Using mBEEF as implemented in VASP, the densities of states near the Fermi level were calculated for 16 crystals of two elements. The results are shown below. The crystal structures used here had been relaxed beforehand with r2SCAN. Keep in mind that the mean atomic mass needs no calculation of this kind, since the formula alone fixes it.

| crystal | mean atomic mass (u) | DOS within 0.2 eV of the Fermi level (states/eV per atom) |
|---|---|---|
| Si3C (Fmm2) | 24 | 0.051 |
| VB2 (P6/mmm) | 24 | 0.383 |
| CaSi2 (R-3m) | 32 | 0.137 |
| Ti3Si (Pmmn) | 43 | 0.707 |
| WB3 (R-3m) | 54 | 0.087 |
| GaFe5 (Cmmm) | 58 | 0.576 |
| Ni5Sn (R32) | 69 | 1.278 |
| Cu4Pd (I4/m) | 72 | 0.307 |
| Cu5Sn (R32) | 73 | 0.270 |
| Si3Pb (Fmm2) | 73 | 0.021 |
| In3Ni2 (P-3m1) | 92 | 0.313 |
| Pd5Sn (R32) | 108 | 0.615 |
| Ag5Sn (R32) | 110 | 0.272 |
| Ta2N (P-31m) | 125 | 0.324 |
| AgAu3 (I4/mmm) | 175 | 0.267 |
| BaPb5 (P6/mmm) | 196 | 0.474 |

Looking down the density of states near the Fermi level column, the largest value belongs to Ni5Sn (1.278 states/eV per atom) and the smallest to Si3Pb (0.021 states/eV per atom). The mean atomic mass does not follow the density of states near the Fermi level in any clear way for these crystals.